The table below lists the volume per atom and density of 16 crystals of space group R-3 that contain nickel, calculated with r2SCAN in the unnamed plane-wave code.

| crystal | volume per atom (Å³) | density (g/cm³) |
|---|---|---|
| MnNiF6 | 11.4 | 4.14 |
| MgNiO3 | 9.3 | 4.69 |
| VNiO3 | 9.6 | 5.43 |
| NiAu5Sn6 | 21.9 | 11.10 |
| La2MnNiO6 | 11.5 | 7.01 |
| Hf3Ni4 | 15.0 | 12.22 |
| TiNiO3 | 10.0 | 5.13 |
| NiMoO3 | 10.2 | 6.62 |
| NiAuF6 | 12.4 | 6.19 |
| HfNiO3 | 11.2 | 8.43 |
| Y2ZnNiO6 | 10.7 | 6.18 |
| ZrNiO3 | 11.4 | 5.79 |
| Ta3Ni4 | 13.7 | 13.49 |
| AlGa8Ni6 | 13.6 | 7.65 |
| Ti3Ni4 | 12.8 | 6.99 |
| Ni5AuSn6 | 17.9 | 9.30 |

- At the upper end of the density values is Ta3Ni4 with 13.49 g/cm³. At the lower end is MnNiF6 with 4.14 g/cm³.
- The volume per atom and the density broadly rise together. Crystals with a larger volume per atom mostly also have a higher density.
- An exception is NiAuF6: its volume per atom (12.4 Å³) is larger than that of HfNiO3 (11.2 Å³), yet its density (6.19 g/cm³) is lower than that of HfNiO3 (8.43 g/cm³).
- Density equals the mean atomic mass divided by the volume per atom. With the mass in u and the volume in Å³, multiplying by 1.6605 gives the density in g/cm³.